**Band gaps of crystals that contain zinc**

Table of band gaps, calculated with HSE06 in VASP 6.6.1, covering 13 crystals that contain zinc. These calculations use geometries relaxed earlier with r2SCAN. The mean atomic mass is not a calculated result but follows from the formula.

```json
[
  {"crystal": "Zn5HgSe2S4", "structure": "P3m1", "mean atomic mass (u)": 67.81, "band gap (eV)": 1.937},
  {"crystal": "TiZn2SnO6", "structure": "R3", "mean atomic mass (u)": 39.33, "band gap (eV)": 4.380},
  {"crystal": "Zn2Cd2TeS3", "structure": "P3m1", "mean atomic mass (u)": 72.42, "band gap (eV)": 0.403},
  {"crystal": "Zn2SeS", "structure": "I-42d", "mean atomic mass (u)": 60.45, "band gap (eV)": 2.851},
  {"crystal": "ZnCu2PbS4", "structure": "Ama2", "mean atomic mass (u)": 65.99, "band gap (eV)": 0.000},
  {"crystal": "ZnTe", "structure": "P6_422", "mean atomic mass (u)": 96.49, "band gap (eV)": 1.338},
  {"crystal": "Zn3PbSe4", "structure": "Pm-3m", "mean atomic mass (u)": 89.90, "band gap (eV)": 0.000},
  {"crystal": "ZnCu2GeSe2S2", "structure": "Pmn2_1", "mean atomic mass (u)": 60.90, "band gap (eV)": 1.498},
  {"crystal": "Zn3SeS2", "structure": "Cm", "mean atomic mass (u)": 56.54, "band gap (eV)": 2.897},
  {"crystal": "ZnPb3Te4", "structure": "Cmmm", "mean atomic mass (u)": 149.67, "band gap (eV)": 0.000},
  {"crystal": "Zr5ZnPb3", "structure": "P6_3/mcm", "mean atomic mass (u)": 127.01, "band gap (eV)": 0.000},
  {"crystal": "ZnCd2Te3", "structure": "Imm2", "mean atomic mass (u)": 112.17, "band gap (eV)": 1.659},
  {"crystal": "ZnBePb2As4", "structure": "I-42m", "mean atomic mass (u)": 98.56, "band gap (eV)": 0.000}
]
```

Mean band gap: 0.000 eV for the 5 crystals that contain lead, 2.120 eV for the rest. On the whole, crystals with a higher mean atomic mass have a smaller band gap, though not without exception. The trend fails for ZnCd2Te3 and ZnCu2PbS4. Although the mean atomic mass of ZnCd2Te3 is higher (112.17 u, against 65.99 u), its band gap is larger, at 1.659 eV against 0.000 eV.